## Point defects in crystals that contain gallium: change in volume per atom and distance to the site's neighbours

We calculated the change in volume per atom and distance to the site's neighbours of 11 point defects in crystals that contain gallium. The method was PET-MAD-S 1.6, and the program was UPET.

```
crystal       crystal structure                                                                 defect  change in volume (%)  mean distance to neighbours (Å)
AlGa5P3N3                  P3m1                                              O-doped, cell of 36 atoms                 1.794                            2.218
Ga2SbP                     P3m1                                             Si-doped, cell of 36 atoms                -1.800                            2.374
GaAlAs2                      Cm                                             Si-doped, cell of 36 atoms                -0.349                            2.401
AlGa7As5P3                   Pm                                                               14.3% Si                -0.583                            2.405
GaP                    wurtzite                                             In-doped, cell of 36 atoms                 1.407                            2.504
ThGa2                    P6/mmm  Pb-doped, −0.75% biaxial strain in the (0001) plane, cell of 24 atoms                 1.416                            2.574
GaAl3As4                   Amm2                                             Sn-doped, cell of 64 atoms                 0.768                            2.601
Ga3Te4                    Fd-3m                                                               16.7% Zn                -1.804                            2.650
Ga6In2Sb3As5               P3m1                                             Sn-doped, cell of 48 atoms                -0.208                            2.699
Nb4GaSe8                  F-43m                                                               3.12% Te                 0.462                            2.720
AlGa2Sb3                 C222_1                                                               12.5% Mg                 1.399                            2.747
```

Within this set, the distance to the site's neighbours does not follow the change in volume per atom in any evident way. Of all crystals listed, O-doped AlGa5P3N3 has the largest change in volume per atom (1.794 %). Ga3Te4 with 16.7% Zn has the smallest change in volume per atom (-1.804 %).